The following table presents calculated values of the maximum gap near the Fermi level and maximum atomic spin moment for 7 point defects in crystals that contain molybdenum. The calculations were performed in VASP with PBE0. The crystal structures used in these calculations had previously been relaxed with PBE+D3(BJ).

| crystal | crystal structure | defect | max. gap near the Fermi level (eV) | max. spin moment of an atom (μB) |
|---|---|---|---|---|
| WMoO4 | P-6m2 | Sb-doped, cell of 24 atoms | 0.604 | 0.1 |
| Mo2SeS3 | P3m1 | Br-doped, cell of 24 atoms | 0.731 | 0.3 |
| WMoSe4 | P-6m2 | 6.25% Cl, +0.75% biaxial strain in the (0001) plane | 0.744 | 0.3 |
| MoS2 | P6_3/mmc | Fe-doped, cell of 24 atoms | 0.947 | 2.9 |
| WMoSeS3 | P3m1 | Fe-doped, cell of 24 atoms | 0.736 | 3.0 |
| Mo2Se3S | P3m1 | Fe-doped, cell of 24 atoms | 1.018 | 3.1 |
| WMo3Se8 | Pmm2 | Fe-doped, cell of 24 atoms | 1.078 | 3.1 |

In most cases, a larger maximum atomic spin moment is accompanied by a larger maximum gap near the Fermi level. Compared with WMoSe4 with 6.25% Cl, Fe-doped WMoSeS3 has the larger maximum atomic spin moment (3.0 μB against 0.3 μB) and nevertheless the smaller maximum gap near the Fermi level (0.736 eV against 0.744 eV), contrary to the tendency.